**Table of density of states near the Fermi level and net spin moment per atom: films that contain iron**

Here are the density of states near the Fermi level and net spin moment per atom of 10 films that contain iron. None of these values is taken from experiment: each comes from my own r2SCAN calculation in VASP 6.6.1. I took the crystal structures from earlier relaxations with PBEsol.

| crystal | crystal structure | film | DOS within 0.2 eV of the Fermi level (states/eV per atom) | net moment per atom (μB) |
|---|---|---|---|---|
| Fe4Ni(110) | I4/m | 13.3 Å | 0.763 | 2.4 |
| FeCo8(100) | I4/mmm | 3.7 Å | 0.986 | 2.0 |
| MnFeCo(100) | I4mm | 4.2 Å | 0.827 | 2.8 |
| FeB(001) | – | 8 Å, Fe at the surface | 0.435 | 1.0 |
| FeSn2(101) | I4/mcm | 10.2 Å | 0.519 | 0.7 |
| Fe2Ni(110) | Cmme | 3.5 Å | 0.645 | 2.2 |
| Fe7Ru2(111) | – | 7 Å, Ru at the surface | 0.961 | 2.4 |
| Fe2O3(10-11) | R-3c | 5.8 Å | 0.362 | 1.3 |
| Mn3Fe4(0001) | R-3m | 11.2 Å | 0.871 | 2.4 |
| Fe2Si(11-20) | P-3m1 | 7.8 Å | 0.731 | 1.3 |

Crystals with a larger net spin moment per atom mostly have a higher density of states near the Fermi level as well. I note an exception in Fe4Ni(110) and FeCo8(100): Fe4Ni(110) has the larger net spin moment per atom (2.4 μB, against 2.0 μB for FeCo8(100)), while its density of states near the Fermi level of 0.763 states/eV per atom is lower than the 0.986 states/eV per atom of FeCo8(100). In this table MnFeCo(100) has the largest net spin moment per atom, 2.8 μB, and FeSn2(101) the smallest, 0.7 μB.